Results for crystals of space group P4/nmm: volume per atom and density of states near the Fermi level

VASP 6.6.1 was used to calculate volume per atom and density of states near the Fermi level at the AM05 level for 10 crystals of space group P4/nmm, and the table reports the values obtained.

| crystal | volume per atom (Å³) | DOS within 0.2 eV of the Fermi level (states/eV per atom) |
|---|---|---|
| ThBiTe | 30.2 | 0.5 |
| BaMgGa | 29.8 | 0.8 |
| ThSbTe | 28.9 | 0.5 |
| BaMgGe | 28.0 | 0.1 |
| ThSbSe | 25.8 | 0.4 |
| CaZn2Si2 | 17.5 | 0.2 |
| LaCuPO | 16.5 | 0.4 |
| TaMo | 16.3 | 0.6 |
| LaMnPO | 16.3 | 0.6 |
| NiPdGe | 13.3 | 0.2 |

From these data, no systematic connection between volume per atom and density of states near the Fermi level can be stated. ThBiTe and BaMgGa have nearly the same volume per atom (30.2 Å³ and 29.8 Å³) but clearly different densities of states near the Fermi level (0.5 states/eV per atom and 0.8 states/eV per atom). The largest volume per atom in the table belongs to ThBiTe (30.2 Å³), the smallest to NiPdGe (13.3 Å³).